This table holds density of states near the Fermi level and net spin moment per atom for 6 films that contain manganese. The values come from r2SCAN+rVV10 calculations run in VASP. The geometries were taken from an earlier relaxation with PBE.

```
crystal	crystal structure	film	DOS within 0.2 eV of the Fermi level (states/eV per atom)	net moment per atom (μB)
MnCrB8(100)	C2/m	5.4 Å	0.2	0.279
MnRuP2(010)	Pmc2_1	12.2 Å	0.6	0.515
MnFeNi4Si2(110)	–	8 Å, Fe at the surface	0.6	1.066
Mn3Pt5Re2Sb5(110)	–	11 Å, Re at the surface	0.5	1.126
MnNi2Si(110)	–	8 Å, Mn at the surface	0.6	1.159
MnPtSb(110)	half-Heusler	8.8 Å	0.4	1.383
```

Sorting the crystals by net spin moment per atom leaves the densities of states near the Fermi level without a clear trend. MnPtSb(110) tops the table in net spin moment per atom with 1.383 μB, while MnCrB8(100) comes last with 0.279 μB.